How crystals that contain nitrogen differ in band gaps

None of the values below were measured. The band gaps of these 9 crystals that contain nitrogen were calculated with PW91 in SIESTA. Before these calculations, the crystal structures had been relaxed with LDA. The mean atomic mass is not a result of the calculations. It follows directly from the chemical formula.

```
crystal,structure,band gap (eV),mean atomic mass (u)
Nb8CN5,C222,0.00,59
Nb8C3N3,C222,0.00,59
Ga7InN8,P3m1,1.07,45
Si9Ge3N16,P1,4.21,25
Y3Al5N8,Cmm2,1.11,32
Al4Ga4P3N5,I-42m,0.00,34
Nb8C5N,Cmmm,0.00,58
Si3Ge9N16,P1,3.23,34
HfSi4GeN8,R3m,1.46,34
```

Among the 3 crystals that contain germanium, the mean band gap is 2.97 eV. For all the others it is 0.36 eV. Where the band gap is larger, the mean atomic mass is mostly lower. Not every pair fits. With a band gap of 1.07 eV, Ga7InN8 is ahead of Al4Ga4P3N5 at 0.00 eV, but its mean atomic mass of 45 u is higher than the 34 u of Al4Ga4P3N5.